# Films with (100) faces: mean nearest-neighbour distance and work function

The table lists mean nearest-neighbour distance and work function for 14 films with (100) faces. All values were obtained from PBEsol calculations in the unnamed code.

```
crystal           crystal structure                     film  mean nearest-neighbour distance (Å)  work function (eV)
NiCu5(100)                     C2/m                   12.2 Å                                2.480                 5.0
RuB2(100)                      Pmmn                    7.1 Å                                1.881                 5.0
NiSi(100)                      Pnma                    5.1 Å                                2.256                 4.9
HfNi2Si2(100)                I4/mmm                    5.6 Å                                2.322                 4.7
V2CoRhGe2(100)               Pmn2_1                    5.6 Å                                2.353                 4.6
Nb3Si3SnAs2(100)                  –  10 Å, Sn at the surface                                2.581                 4.5
Ge4Sn3Pb(100)                     –  11 Å, Pb at the surface                                2.725                 4.0
Ti2InNi2(100)              P4_2/mnm                    3.4 Å                                2.413                 4.0
Nb8In(100)                   I4/mmm                    9.8 Å                                2.720                 4.0
Ti2In5(100)                  P4/mbm                    9.9 Å                                2.882                 3.9
Zr2Sb(100)                   I4/mmm                    8.2 Å                                2.908                 3.8
V2In(100)                    I4/mmm                    4.7 Å                                2.461                 3.7
Hf4Ti2Si3(100)                    –  10 Å, Ti at the surface                                2.649                 3.2
BaSi(100)                      Cmcm                   12.3 Å                                2.877                 3.0
```

With 2.908 Å, the mean nearest-neighbour distance of Zr2Sb(100) is the largest in the set. At the other end, RuB2(100) has 1.881 Å. Where the work function is larger, the mean nearest-neighbour distance is usually smaller. This does not hold for Ge4Sn3Pb(100) and V2In(100): Ge4Sn3Pb(100) has the larger work function (4.0 eV against 3.7 eV), but its mean nearest-neighbour distance is larger (2.725 Å against 2.461 Å).